Computed minimum optical phonon frequency and density of crystals of three elements

We run PBEsol calculations in the unnamed plane-wave code on 11 crystals of three elements and collect their minimum optical phonon frequency and density in the table below. One column is not a calculated result: the mean atomic mass, which we read off the formula.

```
crystal             min. optical phonon at Γ (cm⁻¹)  mean atomic mass (u)  density (g/cm³)
AgPd2Sn (P-6m2)                              124.78                   110            9.591
WMoN2 (P-3m1)                                141.72                    77           12.962
Al3In2N5 (Immm)                             -120.54                    38            6.219
NaLi2F3 (Immm)                               -79.16                    16            2.701
Hf2CO (P-3m1)                                131.30                    96           13.378
SrSnTe3 (P6_3/mmc)                           -50.05                   118            5.967
WSnO5 (Pm)                                  -117.51                    55            6.686
RbScO2 (P6_3/mmc)                           -107.69                    41            4.165
TaVGe (P4/nmm)                                85.28                   102           11.306
Pt8Si3Ge (P2/m)                               43.46                   143           15.262
ErTlSe2 (R-3m)                                46.03                   132            8.040
```

The minimum optical phonon frequency runs from -120.54 cm⁻¹ for Al3In2N5 up to 141.72 cm⁻¹ for WMoN2. Minimum optical phonon frequency and density tend to move together here: a higher minimum optical phonon frequency usually comes with a higher density. Take AgPd2Sn and Pt8Si3Ge. The minimum optical phonon frequency of AgPd2Sn is higher, 124.78 cm⁻¹ against 43.46 cm⁻¹, but its density, 9.591 g/cm³, is lower than that of Pt8Si3Ge, 15.262 g/cm³. The same thing happens with NaLi2F3 and Al3In2N5. Going from Al3In2N5 to NaLi2F3, the minimum optical phonon frequency rises from -120.54 cm⁻¹ to -79.16 cm⁻¹, and still the density of NaLi2F3, at 2.701 g/cm³, is lower than the 6.219 g/cm³ of Al3In2N5.

Here we follow the usual convention: the table gives imaginary phonon frequencies as negative values. Where one appears, the structure is not stable in this form.